Single layers: ionisation energy, band gap and effective electron mass

Below are ionisation energy, band gap and effective electron mass of 7 single layers. We calculated them with VASP at the r2SCAN+D4 level. The geometries come from an earlier relaxation with r2SCAN+D3(BJ).

| crystal | ionisation energy (eV) | band gap (eV) | electron mass (mₑ) |
|---|---|---|---|
| CdCl2 | 8.36 | 4.7 | 0.470 |
| Cd3Br4Cl2 | 7.74 | 4.1 | 0.415 |
| CdI2 | 6.64 | 2.9 | 0.473 |
| BiSbTeSe2 | 5.79 | 1.1 | 0.115 |
| InSbS | 5.55 | 2.2 | 0.266 |
| Sb4Te3Se3 | 5.24 | 0.8 | 0.121 |
| MgCdH4O4 | 4.41 | 3.2 | 0.553 |

Where the effective electron mass is larger, the band gap is usually larger too. CdI2 breaks the pattern when set beside Cd3Br4Cl2. Its effective electron mass is larger (0.473 mₑ against 0.415 mₑ). Its band gap, however, is smaller (2.9 eV against 4.1 eV). The effective electron mass of CdCl2 (0.470 mₑ) is close to that of CdI2 (0.473 mₑ). The band gap, however, is 4.7 eV for CdCl2 and 2.9 eV for CdI2. MgCdH4O4 has the largest effective electron mass here (0.553 mₑ). BiSbTeSe2 has the smallest (0.115 mₑ).